Calculations with optB88-vdW in VASP gave the maximum atomic spin moment and maximum gap near the Fermi level of 17 point defects in crystals that contain oxygen. These values are collected in the table. The structures used here come from an earlier relaxation with PBEsol.

```json
[
  {"crystal": "NbPO5", "crystal structure": "P4/nmm", "defect": "O vacancy (next to 1 Nb), cell of 27 atoms", "max. spin moment of an atom (μB)": 1.11, "max. gap near the Fermi level (eV)": 2.928},
  {"crystal": "Zr3HfO8", "crystal structure": "Pmm2", "defect": "Nb-doped, cell of 24 atoms", "max. spin moment of an atom (μB)": 0.80, "max. gap near the Fermi level (eV)": 3.391},
  {"crystal": "Zr3GeO8", "crystal structure": "Cmmm", "defect": "Zr vacancy (site 1 of 2), cell of 23 atoms", "max. spin moment of an atom (μB)": 0.79, "max. gap near the Fermi level (eV)": 2.579},
  {"crystal": "ScInCu2O4", "crystal structure": "P-3m1", "defect": "Cu-on-In antisite, −1% biaxial strain in the (0001) plane, cell of 32 atoms", "max. spin moment of an atom (μB)": 0.74, "max. gap near the Fermi level (eV)": 0.757},
  {"crystal": "ScInSi2O7", "crystal structure": "C2", "defect": "N-doped, cell of 33 atoms", "max. spin moment of an atom (μB)": 0.51, "max. gap near the Fermi level (eV)": 2.105},
  {"crystal": "K3Ta2NbO9", "crystal structure": "P4/mmm", "defect": "F interstitial, cell of 31 atoms", "max. spin moment of an atom (μB)": 0.47, "max. gap near the Fermi level (eV)": 1.115},
  {"crystal": "K2TaSbO6", "crystal structure": "Fm-3m", "defect": "N-doped, cell of 40 atoms", "max. spin moment of an atom (μB)": 0.45, "max. gap near the Fermi level (eV)": 1.878},
  {"crystal": "YNbGe2O8", "crystal structure": "I-4", "defect": "Nb-on-Ge antisite (site 2 of 2), cell of 24 atoms", "max. spin moment of an atom (μB)": 0.40, "max. gap near the Fermi level (eV)": 2.733},
  {"crystal": "LaGaO3", "crystal structure": "Imma", "defect": "La vacancy, cell of 29 atoms", "max. spin moment of an atom (μB)": 0.39, "max. gap near the Fermi level (eV)": 3.539},
  {"crystal": "SiO2", "crystal structure": "P4_12_12", "defect": "H interstitial, cell of 25 atoms", "max. spin moment of an atom (μB)": 0.37, "max. gap near the Fermi level (eV)": 2.917},
  {"crystal": "Ca3SiO5", "crystal structure": "R3m", "defect": "As-doped, cell of 27 atoms", "max. spin moment of an atom (μB)": 0.34, "max. gap near the Fermi level (eV)": 2.819},
  {"crystal": "ZnBe3O4", "crystal structure": "I-42m", "defect": "Zn vacancy, +0.5% biaxial strain in the (001) plane, cell of 39 atoms", "max. spin moment of an atom (μB)": 0.30, "max. gap near the Fermi level (eV)": 4.437},
  {"crystal": "AlGaIn2O6", "crystal structure": "P-6m2", "defect": "In vacancy, cell of 29 atoms", "max. spin moment of an atom (μB)": 0.29, "max. gap near the Fermi level (eV)": 2.079},
  {"crystal": "MgZnO2", "crystal structure": "P3m1", "defect": "Zn vacancy, cell of 35 atoms", "max. spin moment of an atom (μB)": 0.23, "max. gap near the Fermi level (eV)": 2.124},
  {"crystal": "GeO2", "crystal structure": "P3_221", "defect": "16.7% Al", "max. spin moment of an atom (μB)": 0.23, "max. gap near the Fermi level (eV)": 3.058},
  {"crystal": "YAsO4", "crystal structure": "I4_1/amd", "defect": "Y interstitial, cell of 37 atoms", "max. spin moment of an atom (μB)": 0.13, "max. gap near the Fermi level (eV)": 0.933},
  {"crystal": "SrAu2O4", "crystal structure": "I4_1/a", "defect": "Sr vacancy, cell of 27 atoms", "max. spin moment of an atom (μB)": 0.13, "max. gap near the Fermi level (eV)": 1.443}
]
```

The maximum gap near the Fermi level and the maximum atomic spin moment are not clearly related here. Averaged over the 3 crystals that contain niobium, the maximum atomic spin moment is 0.66 μB. Averaged over the others, it is 0.41 μB.